Calculated mean nearest-neighbour distance and surface energy of films that contain molybdenum

We calculated the mean nearest-neighbour distance and surface energy of 12 films that contain molybdenum with SevenNet-0, using SevenNet, and collected the results in the table below.

| crystal | crystal structure | film | mean nearest-neighbour distance (Å) | surface energy (J/m²) |
|---|---|---|---|---|
| ZrMoN2(11-20) | P-6m2 | 5.5 Å | 2.07 | 0.6 |
| TaWMo(100) | I4mm | 4.8 Å | 2.64 | 3.5 |
| NbMo2(0001) | CdI2 type | 11.2 Å | 2.62 | 3.1 |
| TiMoC2(11-20) | R-3m | 9.1 Å | 2.10 | 2.6 |
| Al12Mo(001) | Im-3 | 7.5 Å | 2.68 | 0.8 |
| W2Mo(10-10) | CdI2 type | 3.9 Å | 2.30 | 4.6 |
| TaMo(100) | Cmmm | 8.0 Å | 2.70 | 2.8 |
| W2MoSi6(001) | C222 | 19.8 Å | 2.54 | 1.1 |
| TiCo2MoSi2(100) | Pmn2_1 | 5.4 Å | 2.35 | 2.2 |
| TaWMo2(010) | Cmm2 | 9.1 Å | 2.70 | 2.5 |
| WMo(100) | Cmmm | 4.8 Å | 2.63 | 4.3 |
| WMo6(11-20) | R-3 | 11.7 Å | 2.58 | 2.7 |

The mean nearest-neighbour distance does not follow the surface energy in any clear way. The 6 crystals that contain tungsten have a mean surface energy of 3.1 J/m², the rest one of 2.0 J/m².